We calculated the formation energy, density and mean nearest-neighbour distance of 8 crystals that contain hafnium with SevenNet-0, using SevenNet. The values are collected below.

| crystal | structure | formation energy (eV/atom) | density (g/cm³) | mean nearest-neighbour distance (Å) |
|---|---|---|---|---|
| ZrHfO4 | Pmc2_1 | -3.3366 | 4.29 | 2.010 |
| SrHf2Si6PbO18 | P312 | -2.9439 | 4.69 | 1.741 |
| HfTaO4 | P4/mmm | -2.9274 | 10.94 | 2.181 |
| Hf2SiSnO8 | I-4m2 | -2.7832 | 7.18 | 1.853 |
| HfGe3O8 | Pmmm | -2.0782 | 6.89 | 1.927 |
| Hf4CN3 | R-3m | -1.6240 | 13.40 | 2.266 |
| ScHfGa4 | Pmma | -0.4576 | 7.82 | 2.631 |
| ScHf5 | P-62m | -0.0005 | 11.45 | 3.153 |

The density and the formation energy tend to rise together: where the density is higher, the formation energy is usually higher. The tendency does not hold for HfTaO4 and HfGe3O8. With a density of 10.94 g/cm³ against 6.89 g/cm³, HfTaO4 still has a formation energy of -2.9274 eV/atom, which is lower than the -2.0782 eV/atom of HfGe3O8. Crystals that contain oxygen (5 of them) average 6.80 g/cm³ in density, compared with 10.89 g/cm³ for the remaining entries. Across the table the density ranges from 4.29 g/cm³ for ZrHfO4 to 13.40 g/cm³ for Hf4CN3.